# Crystals that contain selenium: calculated mean nearest-neighbour distance, density and net spin moment per atom

The table below lists the mean nearest-neighbour distance, density and net spin moment per atom of 9 crystals that contain selenium, all calculated with PBE in VASP.

```
crystal,mean nearest-neighbour distance (Å),density (g/cm³),net moment per atom (μB)
PtMoSe4 (Cmmm),2.52,7.51,0.118
TaV2MoSe6 (R3),2.54,7.07,0.314
EuZn2SeC (P3m1),2.33,6.80,1.399
Eu2ZnSe3 (I4/mmm),2.95,6.28,2.255
MnCdSe2 (R-3m),2.76,6.19,0.000
Ti2NbVSe8 (Pmmm),2.50,5.30,0.110
MnCu2SnSe4 (Pmm2),2.46,5.26,0.570
Cd3CoSe3S (Amm2),2.52,5.19,0.375
MnZnCd2Se4 (Cm),2.55,5.06,0.625
```

If we compare the net spin moment per atom with the density, no clear pattern emerges from these crystals. If we split the table, the 3 crystals that contain cadmium come to a mean density of 5.48 g/cm³, and the remaining ones to 6.37 g/cm³.